For 12 cobalt vacancies, the outward shift of the neighbours, maximum shift of a host atom and defect formation energy were computed at the MACE-MPA-0 level with MACE. The results are collected in the table.

```
crystal	crystal structure	defect	mean outward shift of neighbours (Å)	max. shift of a host atom (Å)	defect formation energy (eV)
Co3NiSi8	Cmmm	Co vacancy (site 1 of 2), cell of 23 atoms	-0.04	0.08	2.977
Co2Ir	CdI2 type	Co vacancy, cell of 26 atoms	0.00	0.04	1.856
CoIr	R-3m	Co vacancy, −1.5% biaxial strain in the (0001) plane, cell of 31 atoms	0.00	0.02	1.731
Th2Co17	R-3m	Co vacancy (site 3 of 4), cell of 37 atoms	-0.05	0.08	1.538
Mn2Fe2Co	I4mm	Co vacancy, cell of 24 atoms	-0.11	0.13	1.524
Co4Si3Ge	R3	Co vacancy (next to 6 Co, 1 Ge and 6 Si), cell of 31 atoms	-0.03	0.17	1.482
MnCoNi6	P4/mmm	Co vacancy, cell of 31 atoms	-0.01	0.02	1.268
Al2CoRu	P4/mmm	Co vacancy, cell of 31 atoms	-0.02	0.04	1.220
Al2CoNi	Imm2	Co vacancy (site 3 of 3), cell of 23 atoms	-0.05	0.07	0.980
SrCo2As2	I4/mmm	Co vacancy, cell of 24 atoms	-0.16	0.17	0.531
CaCo2As2	I4/mmm	Co vacancy, cell of 24 atoms	-0.16	0.17	0.224
CoAu3	Cu3Au type	Co vacancy, cell of 31 atoms	-0.01	0.01	-0.468
```

Crystals with a larger outward shift of the neighbours tend to have a smaller maximum shift of a host atom. Against this trend, the maximum shift of a host atom of the Co vacancy in Co4Si3Ge (0.17 Å) is larger than that of the Co vacancy in Th2Co17 (0.08 Å), even though the outward shift of the neighbours of the Co vacancy in Co4Si3Ge (-0.03 Å) is larger than that of the Co vacancy in Th2Co17 (-0.05 Å). The energies listed are for neutral defects, the atoms being exchanged with the pure elements.